# Formation energy, mean nearest-neighbour distance and density across a set of crystals of space group P4mm

This update covers 9 crystals of space group P4mm, with the formation energy, mean nearest-neighbour distance and density of each calculated with MACE-MPA-0 in MACE.

```
crystal      formation energy (eV/atom)  mean nearest-neighbour distance (Å)  density (g/cm³)
NaHf2BiO6                        -2.806                                 2.12             7.93
TaNb2SbO10                       -2.342                                 1.92             4.00
TiGeO3                           -2.315                                 1.92             4.16
BaCaSn2O6                        -2.288                                 2.18             5.97
Ca2TeSe                          -1.828                                 3.04             4.00
Th2P2SeS                         -1.487                                 2.92             7.96
TiIrRuW                          -0.222                                 2.55            14.53
TiTaCo9W                         -0.195                                 2.54            10.97
Co2Ni2Pt3Ru                      -0.030                                 2.61            14.51
```

As a rough rule here, the higher the formation energy, the larger the mean nearest-neighbour distance. Compare TiTaCo9W with Ca2TeSe. The formation energy is higher for TiTaCo9W (-0.195 eV/atom against -1.828 eV/atom), but the mean nearest-neighbour distance of TiTaCo9W is smaller (2.54 Å against 3.04 Å).